# Values of substitution energy and change in volume per atom calculated for aluminium-doped crystals that contain germanium

The table lists the calculated substitution energy and change in volume per atom of 12 aluminium-doped crystals that contain germanium. All values were obtained with PBEsol in GPAW.

| crystal | crystal structure | defect | substitution energy (eV) | change in volume (%) |
|---|---|---|---|---|
| SiGe3 | P3m1 | Al-doped, cell of 32 atoms | 0.24 | 0.53 |
| CaGaGe | P6_3/mmc | Al-doped, cell of 36 atoms | 0.64 | 0.59 |
| Si5Ge7 | R3 | Al-doped, cell of 24 atoms | 0.49 | 0.94 |
| SiGe | wurtzite | Al-doped, cell of 36 atoms | 0.39 | 0.53 |
| Ba2Ge | Pnma | Al-doped, cell of 24 atoms | 1.62 | 0.86 |
| Cu3Ge | P-6m2 | Al-doped, cell of 36 atoms | -0.73 | -0.38 |
| Si5Ge2Sn | P3m1 | Al-doped, cell of 32 atoms | 0.25 | 0.43 |
| Si3Ge5 | P3m1 | Al-doped, cell of 32 atoms | 0.47 | 0.30 |
| WSiGe | P4/mmm | Al-doped, cell of 24 atoms | -0.44 | -0.07 |
| Si5Ge9 | R3m | Al-doped, cell of 42 atoms | 0.42 | 0.19 |
| Si2GeC | P3m1 | Al-doped, cell of 36 atoms | -0.23 | -1.01 |
| SiGe2Sn | R3m | Al-doped, cell of 28 atoms | 0.01 | -1.61 |

In general, a larger change in volume per atom is accompanied by a higher substitution energy. This trend is not followed by Al-doped SiGe3 and Al-doped Si5Ge9. For Al-doped SiGe3, the change in volume per atom is 0.53 % and the substitution energy is 0.24 eV, while for Al-doped Si5Ge9 they are 0.19 % and 0.42 eV. Thus the change in volume per atom of Al-doped SiGe3 is larger, but its substitution energy is lower. With 0.94 %, Al-doped Si5Ge7 has the largest change in volume per atom of all crystals in the table, whereas the change in volume per atom of Al-doped SiGe2Sn is smallest, at -1.61 %.